We start with 10 sheets that contain molybdenum. Their layer spacing and mean nearest-neighbour distance were calculated with SevenNet-0+D3(BJ) in SevenNet, and the table shows the results.

| crystal | form | layer spacing (Å) | mean nearest-neighbour distance (Å) |
|---|---|---|---|
| MoTeSe | 2 layers | 6.75 | 2.604 |
| WMoSe4 | 4 layers | 6.41 | 2.532 |
| MoSe2 | 3 layers | 6.41 | 2.533 |
| MoTeS | 5 layers | 6.36 | 2.509 |
| Mo2Se3S | 2 layers | 6.20 | 2.471 |
| MoSeS | 3 layers | 6.12 | 2.452 |
| W2Mo2Se3S5 | 2 layers | 6.08 | 2.434 |
| W2MoS6 | 2 layers | 5.99 | 2.408 |
| WMoS4 | 3 layers | 5.95 | 2.406 |
| MoS2 | 4 layers | 5.95 | 2.403 |

At one end of the range is MoTeSe, whose mean nearest-neighbour distance is largest in the table at 2.604 Å, and at the other end is MoS2, whose mean nearest-neighbour distance is smallest, at 2.403 Å. If you sort the table by layer spacing, you will find that a larger layer spacing generally means a larger mean nearest-neighbour distance.